Results for crystals that contain palladium: bulk modulus, mean nearest-neighbour distance, minimum optical phonon frequency and shear modulus

Using UPET 0.3.1 with PET-OMat-S, I calculated the bulk modulus, mean nearest-neighbour distance, minimum optical phonon frequency and shear modulus of 20 crystals that contain palladium, and these are the values.

\begin{tabular}{lrrrrr}
\hline
crystal & structure & bulk modulus (GPa) & mean nearest-neighbour distance (Å) & min. optical phonon at Γ (cm⁻¹) & shear modulus (GPa) \\
\hline
NbPdW2Si5 & Cm & 184 & 2.611 & 74.5 & 74 \\
AlCuPd2 & I4/mmm & 158 & 2.644 & 112.4 & 56 \\
InCoAgPd & P3m1 & 102 & 2.712 & 65.7 & 29 \\
CoPdSn2 & P-3m1 & 109 & 2.636 & 135.3 & 42 \\
Pd4Si3Ge & Cmc2\_1 & 135 & 2.469 & 68.6 & 48 \\
MgNiPd2O4 & C2/m & 126 & 1.959 & 102.7 & 65 \\
NiPdSiGe & Pmn2\_1 & 136 & 2.406 & 94.4 & 50 \\
Co3Pd3Sb2 & P4mm & 137 & 2.646 & 74.3 & 49 \\
In2NiPd & C2/m & 102 & 2.688 & 46.7 & 43 \\
Y2InPdSn4 & P4/mmm & 65 & 3.169 & 46.4 & 19 \\
Co3PdGe4 & Pm & 145 & 2.376 & 97.1 & 58 \\
Fe4Ni2PdPt & Pmm2 & 148 & 2.593 & 99.0 & 73 \\
Co6NiPd & Pm & 166 & 2.478 & 80.1 & 91 \\
HfNiPd2Si4 & Pm & 135 & 2.458 & 80.1 & 42 \\
In3Ni2Pd & Cmmm & 101 & 2.687 & 64.3 & 43 \\
FePd4Pt3 & I4/mmm & 164 & 2.772 & 56.4 & 58 \\
Al4NiPd & P4/mmm & 110 & 2.491 & 101.2 & 54 \\
AlFe4Pd2Bi & R3m & 110 & 2.541 & 74.7 & 33 \\
Fe2Ni2PdPt3 & Pmm2 & 140 & 2.627 & 85.2 & 83 \\
Fe2PdPt & P4mm & 167 & 2.583 & 80.7 & 36 \\
\hline
\end{tabular}

The highest shear modulus I found is that of Co6NiPd (91 GPa). The lowest shear modulus is that of Y2InPdSn4 (19 GPa). In general, where the shear modulus is higher, the bulk modulus tends to be higher too. One exception is MgNiPd2O4: its shear modulus is higher than that of Fe2PdPt (65 GPa against 36 GPa), yet its bulk modulus is lower (126 GPa against 167 GPa).